## Crystals that contain iron: elastic constant C33, Young's modulus, mean nearest-neighbour distance and bulk modulus

The table lists the elastic constant C33, Young's modulus, mean nearest-neighbour distance and bulk modulus of 8 crystals that contain iron, all calculated with SevenNet-0 in SevenNet.

| crystal | C33 (GPa) | Young's modulus (GPa) | mean nearest-neighbour distance (Å) | bulk modulus (GPa) |
|---|---|---|---|---|
| Fe8ReW3 (P3m1) | 407.4 | 216.6 | 2.4356 | 258.84 |
| NbFe6Si6 (P6/mmm) | 366.2 | 153.3 | 2.3963 | 198.84 |
| ZnAlFe2Co4 (P4/mmm) | 209.0 | 183.2 | 2.4779 | 184.93 |
| Al2Fe5 (R-3m) | 297.6 | 140.5 | 2.4531 | 140.86 |
| Fe3Co3S8 (R-3m) | 176.0 | 90.7 | 2.1801 | 123.64 |
| FeNi2 (I4/mmm) | 176.7 | 119.2 | 2.4428 | 122.31 |
| FePbCO2 (P4/mmm) | 125.2 | 93.5 | 2.0887 | 92.13 |
| BaHfFe2Si2 (P4mm) | 68.0 | 83.0 | 2.5433 | 57.79 |

Among these crystals, BaHfFe2Si2 has the lowest elastic constant C33, 68.0 GPa, and Fe8ReW3 the highest, 407.4 GPa. The bulk modulus and the elastic constant C33 largely go together: a higher bulk modulus usually comes with a higher elastic constant C33. One exception is ZnAlFe2Co4, which has a higher bulk modulus than Al2Fe5 (184.93 GPa against 140.86 GPa) but a lower elastic constant C33 (209.0 GPa against 297.6 GPa).